# Calculated electron affinity, minimum direct gap and ionisation energy of films with (001) faces

The table below lists the electron affinity, minimum direct gap and ionisation energy of 8 films with (001) faces, calculated at the PBE level with SIESTA 5.4.2. The geometries used here are those obtained from an earlier relaxation with PBEsol.

| crystal | crystal structure | film | electron affinity (eV) | minimum direct gap (eV) | ionisation energy (eV) |
|---|---|---|---|---|---|
| ZrHfO4(001) | P2_1 | 10.5 Å | 0.9 | 2.7 | 3.59 |
| HfTiO4(001) | P2_1 | 10.2 Å | 1.1 | 2.8 | 3.93 |
| SnF2(001) | P2_12_12_1 | 16.5 Å | 2.0 | 4.1 | 5.52 |
| ScAlN2(001) | I4_1/amd | 8.3 Å | 2.4 | 1.3 | 3.67 |
| Sc2InN3(001) | – | 10 Å, Sc at the surface | 2.6 | 0.7 | 3.37 |
| TaNO(001) | C2/m | 12.8 Å | 4.3 | 1.8 | 5.92 |
| Sb3N5(001) | Cmcm | 10.4 Å | 5.4 | 0.3 | 5.62 |
| AgO(001) | I4_1/a | 11.5 Å | 5.5 | 0.3 | 5.79 |

On the whole, crystals with a larger electron affinity have a smaller minimum direct gap. Compare SnF2(001) with ZrHfO4(001): electron affinity 2.0 eV against 0.9 eV, minimum direct gap 4.1 eV against 2.7 eV. Here the larger electron affinity comes with a larger minimum direct gap, contrary to the tendency. Splitting the table, the 4 crystals that contain nitrogen give a mean minimum direct gap of 1.0 eV and the others 2.5 eV.